**Crystals of space group P-6m2: Young's modulus and elastic constant C12**

I ran 12 crystals of space group P-6m2 through SevenNet 0.13.0 at the SevenNet-0 level. The table gives their Young's modulus and elastic constant C12.

```
crystal    Young's modulus (GPa)  C12 (GPa)
NaAuHg                        31         44
ZrHf4Al3                      67         95
Y2ScAlO6                     174        126
Gd2GaAu2P                     56        134
Mn3Al3Ir2                    115        144
Ti4TeO3                       75        160
ZrWC2                        254        168
CoNiRu2                      153        231
Co3Ru3WMo                    117        239
TiV2CN2                      123        254
Ta2VN3                       323        266
TaVN2                        257        354
```

There is a rough trend. A higher elastic constant C12 mostly comes with a higher Young's modulus. Y2ScAlO6 and Ti4TeO3 are a counterexample. With 160 GPa against 126 GPa, Ti4TeO3 has the higher elastic constant C12. But its Young's modulus is lower: 75 GPa, against 174 GPa for Y2ScAlO6. For Young's modulus, Ta2VN3 is at the top with 323 GPa. NaAuHg is at the bottom with 31 GPa.